### Formation energy, density, band gap and mean nearest-neighbour distance across crystals that contain chlorine

Tabulated are calculated formation energy, density, band gap and mean nearest-neighbour distance (HSE06, VASP) for 10 crystals that contain chlorine.

```
crystal        structure  formation energy (eV/atom)  density (g/cm³)  band gap (eV)  mean nearest-neighbour distance (Å)
Na2BH4ClO4        P4/nmm                     -1.6679              2.1          6.609                               1.3683
Na4InBH8Cl2O8      P-4m2                     -1.5359              2.5          5.469                               1.3791
Na2InH4ClO4       P4/nmm                     -1.4055              2.7          5.194                               1.4106
Li6PClO5           F-43m                     -2.3137              2.3          7.322                               1.8461
Li6NCl3            P-3m1                     -1.3301              1.9          3.259                               2.2569
Ca4ClF7               Pm                     -3.7945              2.9          7.340                               2.3029
AgHgSCl             Pmma                     -0.4502              5.8          2.585                               2.4970
Cs2NiBrCl5          I4mm                     -1.2450              3.4          1.739                               2.5677
Ba4ClF7               Pm                     -3.8103              4.7          7.482                               2.6198
TlCl           rock salt                     -1.0587              5.8          3.329                               3.2563
```

A higher density tends to go with a larger mean nearest-neighbour distance. An exception is Na4InBH8Cl2O8: its density is higher than that of Li6NCl3 (2.5 g/cm³ against 1.9 g/cm³), yet its mean nearest-neighbour distance is smaller (1.3791 Å against 2.2569 Å). Extremes of mean nearest-neighbour distance: TlCl at 3.2563 Å and Na2BH4ClO4 at 1.3683 Å.

Some of these crystals exist only on paper, and calculations of this kind do not show whether all can be made.